Computed elastic constant C11 and Debye temperature for crystals that contain gallium

For 15 crystals that contain gallium, the table gives the elastic constant C11 and Debye temperature as GFN1-xTB calculations in tblite 0.8.0 yield them.

```
crystal      structure  C11 (GPa)  elastic Debye temperature (K)
AlGa7Sb2As6         R3         92                          273.3
AlGa4As5           R3m        100                          286.2
Ga6SbAs2P3        P3m1        102                          291.8
GaAlAs2          P-4m2        105                          298.5
AlGaIn2P4         P3m1        110                          320.2
AlGa2In3P6        P31m        114                          323.7
Al3GaIn2P6        P3m1        114                          357.9
GaInP2            P3m1        115                          319.2
Ga7As2P5           R3m        118                          341.8
AlGaIn2P4        P-4m2        120                          322.2
Ga3InP4           P3m1        120                          347.9
ScGa5N6             R3        166                          403.7
YAl2Ga5O12          R3        196                          344.7
GaB3P4           P-43m        210                          669.1
ScGa3O6             R3        224                          429.0
```

As a rule, the crystals with the higher elastic constant C11 also show the higher Debye temperature. One exception involves AlGaIn2P4 (P-4m2) and Al3GaIn2P6. Although AlGaIn2P4 (P-4m2) has the higher elastic constant C11, with 120 GPa against 114 GPa, its Debye temperature of 322.2 K is lower than that of Al3GaIn2P6, 357.9 K.

ScGa3O6 has the highest elastic constant C11 in the table, 224 GPa, and AlGa7Sb2As6 the lowest, 92 GPa. A mean elastic constant C11 of 103 GPa characterizes the 5 crystals that contain arsenic, while the remaining crystals average 149 GPa.